What follows are the calculated maximum zone-centre phonon frequency without LO shift, density of states near the Fermi level and mean nearest-neighbour distance of 6 crystals of space group P-6m2. The method was PBEsol, and the program was the unnamed code. The mean atomic mass is not a computed result. It follows directly from each formula. Computing a crystal's properties does not show that it can be made. Several of these crystals exist only on paper.

\begin{tabular}{lrrrr}
\hline
crystal & max. phonon at Γ, no LO shift (cm⁻¹) & mean atomic mass (u) & DOS within 0.2 eV of the Fermi level (states/eV per atom) & mean nearest-neighbour distance (Å) \\
\hline
ZrHfNb2N4 & 647.8 & 63.9 & 0.372 & 2.2117 \\
Zr2TaSbN4 & 675.7 & 67.6 & 0.386 & 2.2370 \\
CrMo3C2N2 & 733.6 & 49.0 & 0.355 & 2.1136 \\
W2Mo3N5 & 497.1 & 72.6 & 0.559 & 2.1578 \\
AgHgN & 597.4 & 107.5 & 0.117 & 2.1435 \\
Ag3Rh & 202.8 & 106.6 & 0.704 & 2.7827 \\
\hline
\end{tabular}

At the top of the maximum zone-centre phonon frequency without LO shift scale sits CrMo3C2N2, with 733.6 cm⁻¹. At the bottom sits Ag3Rh, with 202.8 cm⁻¹. In most cases, the crystals with the higher mean atomic mass show the lower maximum zone-centre phonon frequency without LO shift. The tendency does not hold for Zr2TaSbN4 and ZrHfNb2N4. Of the two, Zr2TaSbN4 has the higher mean atomic mass, at 67.6 u compared with 63.9 u. But its maximum zone-centre phonon frequency without LO shift of 675.7 cm⁻¹ is higher than the 647.8 cm⁻¹ of ZrHfNb2N4. A similar mean atomic mass does not guarantee a similar maximum zone-centre phonon frequency without LO shift. AgHgN and Ag3Rh show this, with mean atomic mass values of 107.5 u and 106.6 u but maximum zone-centre phonon frequency without LO shift values of 597.4 cm⁻¹ and 202.8 cm⁻¹.